**Crystals of space group P-42m and their formation energy and band gap**

We calculate the formation energy and band gap of 8 crystals of space group P-42m with PBE in VASP, and the following table reports the results. The column of mean atomic masses follows from the formulas and owes nothing to the calculations.

| crystal | mean atomic mass (u) | formation energy (eV/atom) | band gap (eV) |
|---|---|---|---|
| Sc2GaInN4 | 41.3 | −0.8492 | 1.52 |
| NaSrLaTi4PbO12 | 42.0 | −2.8866 | 1.71 |
| NaLiTiCu2Se4 | 57.9 | −0.8756 | 1.26 |
| AlIn7N8 | 58.9 | −0.0658 | 0.00 |
| AlIn7P8 | 67.4 | −0.2791 | 0.73 |
| Zn3Cd3As4 | 83.3 | 0.0516 | 0.00 |
| AlIn7As8 | 89.4 | −0.2677 | 0.00 |
| In4Sb2AsP | 101.1 | −0.1434 | 0.00 |

A larger band gap tends to go with a lower formation energy in this table. Sc2GaInN4 and NaLiTiCu2Se4 depart from the trend. With a band gap of 1.52 eV, Sc2GaInN4 exceeds NaLiTiCu2Se4 (1.26 eV), yet the formation energy of Sc2GaInN4, −0.8492 eV/atom, is higher than that of NaLiTiCu2Se4, −0.8756 eV/atom. Replacing one element by the next heavier member of its group does not shift the formation energy consistently: AlIn7N8 −0.0658 eV/atom, AlIn7P8 −0.2791 eV/atom, AlIn7As8 −0.2677 eV/atom. For the formation energy, Zn3Cd3As4 marks the upper end of the table at 0.0516 eV/atom, and NaSrLaTi4PbO12 marks the lower end at −2.8866 eV/atom.